## Films with (11-20) faces: minimum direct gap and ionisation energy

Below are 19 films with (11-20) faces. For each, minimum direct gap and ionisation energy were computed with PBE in SIESTA. Before these calculations, each structure was relaxed with PBEsol.

| crystal | crystal structure | film | minimum direct gap (eV) | ionisation energy (eV) |
|---|---|---|---|---|
| HfZnO3(11-20) | R3c | 10.6 Å | 3.146 | 6.5 |
| Si2GeSn(11-20) | P3m1 | 4.1 Å, H-capped | 3.000 | 5.4 |
| LaYO3(11-20) | P-3m1 | 5.7 Å | 2.948 | 3.6 |
| KSbO3(11-20) | R-3 | 5.4 Å | 2.526 | 5.9 |
| GeSn(11-20) | P3m1 | 4.3 Å, H-capped | 1.979 | 4.9 |
| GaAlAs2(11-20) | R3m | 4.0 Å | 1.956 | 5.3 |
| MgAlInO4(11-20) | R3m | 8.2 Å | 1.945 | 5.6 |
| AlInO3(11-20) | R3c | 5.2 Å | 1.677 | 6.4 |
| Al4C3(11-20) | R-3m | 6.7 Å | 1.674 | 4.6 |
| Ga3Sb2As(11-20) | P3m1 | 4.2 Å | 1.532 | 4.8 |
| ZnSiN2(11-20) | R3m | 4.6 Å | 1.433 | 5.5 |
| Cd3HgTe3Se(11-20) | R3m | 9.1 Å | 1.413 | 5.2 |
| AlGaInAs3(11-20) | P3m1 | 8.2 Å | 1.408 | 5.0 |
| GaSb(11-20) | wurtzite | 12.9 Å | 1.003 | 4.5 |
| Al2SbP(11-20) | R3m | 14.4 Å | 0.854 | 4.6 |
| Ca2NCl(11-20) | R-3m | 5.4 Å | 0.778 | 2.0 |
| GeTe(11-20) | R3m | 8.3 Å | 0.741 | 4.5 |
| K4ZnP2(11-20) | R-3m | 13.9 Å | 0.583 | 2.2 |
| GeSn2C(11-20) | R3m | 5.8 Å | 0.422 | 4.2 |

Crystals with a higher ionisation energy tend to have a larger minimum direct gap. Cd3HgTe3Se(11-20) and LaYO3(11-20) go against this. Cd3HgTe3Se(11-20) has the higher ionisation energy (5.2 eV against 3.6 eV) but the smaller minimum direct gap (1.413 eV against 2.948 eV). Averaged over the 5 crystals that contain oxygen, the ionisation energy is 5.6 eV. Over all other crystals it is 4.5 eV. No crystal in the table exceeds HfZnO3(11-20) in ionisation energy, at 6.5 eV. None falls below Ca2NCl(11-20), at 2.0 eV. Compare HfZnO3(11-20) (ionisation energy 6.5 eV, minimum direct gap 3.146 eV) with AlInO3(11-20) (ionisation energy 6.4 eV, minimum direct gap 1.677 eV). The ionisation energy is nearly equal, the minimum direct gap is not.